This table covers 11 films that contain scandium. Its columns give the ionisation energy, minimum direct gap, mean nearest-neighbour distance and surface energy. The numbers come from PBEsol calculations run in the unnamed plane-wave code.

| crystal | crystal structure | film | ionisation energy (eV) | minimum direct gap (eV) | mean nearest-neighbour distance (Å) | surface energy (J/m²) |
|---|---|---|---|---|---|---|
| ScInSe2(11-20) | R3m | 5.7 Å | 4.8 | 0.9 | 2.63 | 0.60 |
| Sc2O3(0001) | P-3m1 | 11.1 Å | 7.0 | 4.0 | 2.10 | 0.61 |
| Sc3InN4(11-20) | R-3m | 6.4 Å | 4.0 | 1.1 | 2.08 | 2.36 |
| ScAlN2(110) | P4/mmm | 8.6 Å | 3.7 | 1.3 | 2.06 | 1.15 |
| Sc2GaN3(100) | Cmc2_1 | 10.7 Å | 3.0 | 1.1 | 2.00 | 1.58 |
| ScGa3C3(11-20) | P-6m2 | 8.6 Å | 4.0 | 0.4 | 2.00 | -0.07 |
| Sc6TeO12(10-11) | R-3 | 11.8 Å | 6.2 | 2.8 | 1.96 | 1.45 |
| ScTaO4(110) | P2/c | 3.7 Å | 6.9 | 3.7 | 1.94 | 1.11 |
| ScGaO3(11-20) | R3c | 10.3 Å | 6.9 | 3.2 | 1.90 | 1.37 |
| ScAlGaN3(11-20) | P3m1 | 8.1 Å | 4.6 | 1.8 | 1.90 | 1.66 |
| ScInCu2O4(11-20) | P-3m1 | 4.9 Å | 4.4 | 0.6 | 1.87 | 1.08 |

The mean nearest-neighbour distance and the surface energy do not follow each other in any clear way. Knowing one does not tell you the other in this table. A similar mean nearest-neighbour distance does not mean a similar surface energy. Sc2O3(0001) has 2.10 Å and Sc3InN4(11-20) has 2.08 Å. Yet their surface energy values are 0.61 J/m² and 2.36 J/m². Let us start with the mean nearest-neighbour distance. ScInSe2(11-20) has the largest mean nearest-neighbour distance in the table, at 2.63 Å. ScInCu2O4(11-20) has the smallest, at 1.87 Å.